In this round I calculated band gap, ionisation energy and electron affinity for 9 films that contain silicon using GPAW with local orbitals with PBE, and I list the values here. Before these calculations, the structures had been relaxed with PBEsol.

```
crystal          crystal structure                    film  band gap (eV)  ionisation energy (eV)  electron affinity (eV)
Sc2TiSiO7(010)                  Cm                   8.7 Å          3.773                     6.3                    2.57
Si2Ge3Sn(11-20)               P3m1         8.1 Å, H-capped          1.269                     4.4                    3.17
Si5Se2O8(001)                    –  9 Å, Se at the surface          2.602                     6.1                    3.53
Si5S2O8(001)                     –   9 Å, S at the surface          3.167                     6.7                    3.58
SiO2(001)                        –   9 Å, O at the surface          4.014                     7.8                    3.79
TiSi3C4(11-20)                P3m1                   6.3 Å          0.969                     4.9                    3.91
Si2GeN4(010)                P2_1/m                   5.9 Å          1.656                     6.0                    4.33
SiGeO4(100)                 Pmn2_1                   5.6 Å          2.876                     7.7                    4.82
SnSiO4(010)                   Cmmm                  12.9 Å          1.417                     7.1                    5.70
```

As far as I can see, the ionisation energy tends to follow the band gap: where the band gap is larger, the ionisation energy is usually higher too. The trend does not hold for Sc2TiSiO7(010) and SiGeO4(100). Although the band gap of Sc2TiSiO7(010) is larger (3.773 eV compared with 2.876 eV), its ionisation energy of 6.3 eV is lower than the 7.7 eV of SiGeO4(100).